Table entries give the mean nearest-neighbour distance and effective hole mass for 10 crystals of space group Cm. These values come from rev-vdW-DF2 calculations carried out in VASP. The mean atomic mass is determined by the formula and does not depend on the calculations.

```
crystal    mean nearest-neighbour distance (Å)  mean atomic mass (u)  hole mass (mₑ)
Mo4Te7Se                                 2.684                   113             2.0
Al4Se3S                                  2.414                    47             0.5
MgGe2SnO4                                1.973                    44             1.6
ZnSn7O8                                  2.138                    64             2.4
Mo4Te5S3                                 2.551                    93             2.0
Ge3Sn5O8                                 2.068                    59             1.7
MgGeSn2O4                                2.033                    50             1.5
WMoSeS3                                  2.431                    76             0.8
CdGeSn2O4                                2.103                    61             1.6
B5SbN6                                   1.507                    22             1.3
```

The table shows a tendency for the mean nearest-neighbour distance to grow as the mean atomic mass grows. The tendency does not hold for Ge3Sn5O8 and Al4Se3S. Of the two, Ge3Sn5O8 has the higher mean atomic mass, at 59 u compared with 47 u. Its mean nearest-neighbour distance, however, is smaller: 2.068 Å compared with 2.414 Å.